### Calculated Young's modulus, Debye temperature and elastic constant C11 of crystals of two elements

The values in this table are calculated Young's modulus, Debye temperature and elastic constant C11 for 10 crystals of two elements, obtained with MS2 as implemented in GPAW 26.7.0.

\begin{tabular}{lrrr}
\hline
crystal & Young's modulus (GPa) & elastic Debye temperature (K) & C11 (GPa) \\
\hline
CdTe (wurtzite) & 37.17 & 158.6 & 60 \\
AgCl (rock salt) & 19.53 & 134.8 & 68 \\
CdSe (wurtzite) & 39.70 & 177.1 & 72 \\
InAs (zinc blende) & 71.32 & 242.4 & 82 \\
AlSb (zinc blende) & 82.07 & 298.1 & 88 \\
GaAs (zinc blende) & 111.42 & 339.6 & 116 \\
Mg2Ge (antifluorite) & 107.81 & 452.4 & 117 \\
PbSe (rock salt) & 74.75 & 204.4 & 135 \\
GeS (rock salt) & 124.48 & 415.7 & 192 \\
NbC (rock salt) & 536.00 & 781.3 & 718 \\
\hline
\end{tabular}

Of all entries, NbC has the highest Debye temperature (781.3 K) and AgCl the lowest (134.8 K). A higher Young's modulus is, as a rule, accompanied by a higher Debye temperature. GaAs and Mg2Ge go against this tendency. The Young's modulus of GaAs is higher (111.42 GPa against 107.81 GPa), yet its Debye temperature is lower: 339.6 K against 452.4 K.